Crystals of space group P3m1: density, volume per atom, bulk modulus and elastic constant C13

Here we have 12 crystals of space group P3m1, and the table gives their density, volume per atom, bulk modulus and elastic constant C13 as we calculate them with PBE+D3(BJ) in VASP.

```
crystal    density (g/cm³)  volume per atom (Å³)  bulk modulus (GPa)  C13 (GPa)
Mg2IBr3              4.090                  28.1                19.8       6.89
CuAsPCl              4.671                  18.2                49.2      32.65
GeSnSe2S2            5.113                  22.4                36.6      17.68
Zr2Se3S              5.265                  23.7                37.7       9.72
GeSnSe3S             5.497                  23.2                36.8      17.23
TiSnSe4              5.674                  23.5                35.0      14.35
TiTeSe               6.132                  23.0                39.3      17.28
GaTlSeS              6.143                  26.0                29.5      15.03
ZrTeSe               6.229                  26.5                32.5      12.78
HfTeSe               8.052                  26.5                32.4      11.58
IrAsI                9.817                  22.2                64.3      39.54
PtTeSe              10.209                  21.8                75.6      48.80
```

Volume per atom and bulk modulus tend to pull in opposite directions here: a larger volume per atom usually comes with a lower bulk modulus. Zr2Se3S breaks this: its volume per atom is 23.7 Å³ against 22.4 Å³ for GeSnSe2S2, so it has the larger volume per atom, yet its bulk modulus of 37.7 GPa is higher than the 36.6 GPa of GeSnSe2S2. TiTeSe 39.3 GPa, ZrTeSe 32.5 GPa, HfTeSe 32.4 GPa: we swap one element for the next one down its group, and the bulk modulus goes down at every step. The volume per atom doesn't separate GeSnSe2S2 from IrAsI (22.4 Å³ against 22.2 Å³), but the bulk modulus does: 36.6 GPa against 64.3 GPa. PtTeSe has the highest bulk modulus in the table, 75.6 GPa, and Mg2IBr3 has the lowest, 19.8 GPa.